### Table of mean nearest-neighbour distance and density for crystals of four elements

The mean nearest-neighbour distance and density in the following table are calculated values. They were obtained with PBEsol+D3 in SIESTA 5.4.2 for 12 crystals of four elements.

| crystal | structure | mean nearest-neighbour distance (Å) | density (g/cm³) |
|---|---|---|---|
| Mg6SiGeSn | Imm2 | 2.7598 | 3.006 |
| RbMg2AsSe | I-4m2 | 2.6740 | 3.026 |
| CaGaSiH | P3m1 | 2.0649 | 3.542 |
| Mg3Zn2CdO6 | Cm | 1.9869 | 4.556 |
| Ga4SbAsP2 | R3m | 2.4063 | 4.903 |
| MgZn2CdO4 | Amm2 | 1.9809 | 5.193 |
| GaInSbP | Pmm2 | 2.5217 | 5.209 |
| MgZn2CdO4 | Pm | 1.9785 | 5.211 |
| Cu2HgSiS4 | I-42m | 2.2317 | 5.389 |
| In3SbAsP | Imm2 | 2.6344 | 5.446 |
| GaAgTeSe | I2_12_12_1 | 2.5273 | 5.966 |
| Sb4Te2Se3S | Cm | 2.8347 | 6.153 |

Of all crystals in the table, Sb4Te2Se3S has the highest density (6.153 g/cm³), and Mg6SiGeSn has the lowest density (3.006 g/cm³). No clear connection between the density and the mean nearest-neighbour distance can be seen in this table. MgZn2CdO4 (Amm2) (density 5.193 g/cm³, mean nearest-neighbour distance 1.9809 Å) and GaInSbP (density 5.209 g/cm³, mean nearest-neighbour distance 2.5217 Å) show that two crystals with nearly equal density can differ clearly in mean nearest-neighbour distance.